## Table: mean nearest-neighbour distance and formation energy of crystals of three elements

Below: mean nearest-neighbour distance and formation energy for 9 crystals of three elements, as calculated with PBEsol in VASP 6.6.1. Unlike the other columns, the mean atomic mass followed directly from the formula.

| crystal | mean nearest-neighbour distance (Å) | mean atomic mass (u) | formation energy (eV/atom) |
|---|---|---|---|
| ScTaP2 (P-6m2) | 2.5317 | 72.0 | -1.08 |
| GaIn2Sb3 (Cc) | 2.7082 | 110.8 | -0.08 |
| Ba4Si7Ge (C2) | 2.6687 | 68.2 | -0.40 |
| In2PBr (Pmn2_1) | 2.6280 | 85.1 | -0.25 |
| NaLiS2 (P3m1) | 2.4332 | 23.5 | -0.88 |
| Mn2FePt (F-43m) | 2.5334 | 90.2 | 0.07 |
| HfPt2Sn (Heusler) | 2.8443 | 171.8 | -0.77 |
| Fe2As2O7 (C2/m) | 1.8089 | 34.0 | -1.15 |
| VCuO3 (R-3) | 1.8280 | 32.5 | -1.81 |

The table showed a tendency for the mean nearest-neighbour distance to be larger in crystals whose formation energy was higher. Against this tendency, the mean nearest-neighbour distance of Mn2FePt (2.5334 Å) was smaller than that of HfPt2Sn (2.8443 Å), even though Mn2FePt had the higher formation energy (0.07 eV/atom against -0.77 eV/atom).